The table lists defect formation energy and maximum gap near the Fermi level for 17 point defects in crystals that contain selenium. All values were calculated with r2SCAN+D3(BJ) in VASP.

\begin{tabular}{lrrrr}
\hline
crystal & crystal structure & defect & defect formation energy (eV) & max. gap near the Fermi level (eV) \\
\hline
Ga4Se3S & P3m1 & Ga vacancy (site 1 of 8), cell of 47 atoms & 2.672 & 1.410 \\
ZrSeS & P3m1 & F interstitial, cell of 28 atoms & -1.854 & 1.077 \\
Sn2SeS3 & P3m1 & Kr interstitial, cell of 25 atoms & 2.837 & 1.006 \\
GaInSe2 & P3m1 & Ga-on-In antisite (site 3 of 3), cell of 36 atoms & -0.125 & 0.957 \\
Se & P3\_121 & Se interstitial, cell of 28 atoms & 1.246 & 0.957 \\
HfSnSeS3 & P3m1 & S vacancy (site 1 of 3), cell of 23 atoms & 2.125 & 0.887 \\
Hf2Se3S & P3m1 & Se-on-S antisite, cell of 24 atoms & 0.489 & 0.733 \\
Hf4TiSe10 & P-3m1 & Ti vacancy, cell of 59 atoms & 5.043 & 0.685 \\
Hf2SnSe3S3 & P3m1 & S vacancy (site 2 of 3), cell of 62 atoms & 2.256 & 0.621 \\
GaIn3Se3S & P3m1 & Ga vacancy, cell of 31 atoms & 2.557 & 0.528 \\
BiSb3Te5Se & R3m & Sb-on-Te antisite (site 3 of 5), cell of 30 atoms & 0.877 & 0.512 \\
WSeS & P-6m2 & S vacancy (site 1 of 2), cell of 47 atoms & 3.739 & 0.437 \\
HfSnSe4 & P-3m1 & Se vacancy (next to 3 Sn), cell of 23 atoms & 1.667 & 0.436 \\
TiSnSe2S2 & P3m1 & S-on-Sn antisite, cell of 24 atoms & 2.639 & 0.414 \\
Al4Se3S & Cm & Al-on-S antisite, cell of 32 atoms & 5.029 & 0.401 \\
Zr2TiSe4S2 & P3m1 & F interstitial, cell of 37 atoms & -1.873 & 0.375 \\
Ga2TeSe & P6\_3mc & Se vacancy, cell of 31 atoms & 3.514 & 0.325 \\
\hline
\end{tabular}

Here the maximum gap near the Fermi level of a crystal does not help to predict its defect formation energy. At the top for defect formation energy stands the Ti vacancy in Hf4TiSe10, with 5.043 eV. At the bottom stands the F interstitial in Zr2TiSe4S2, with -1.873 eV. The defects are neutral. Their energies are for atoms exchanged with the pure elements.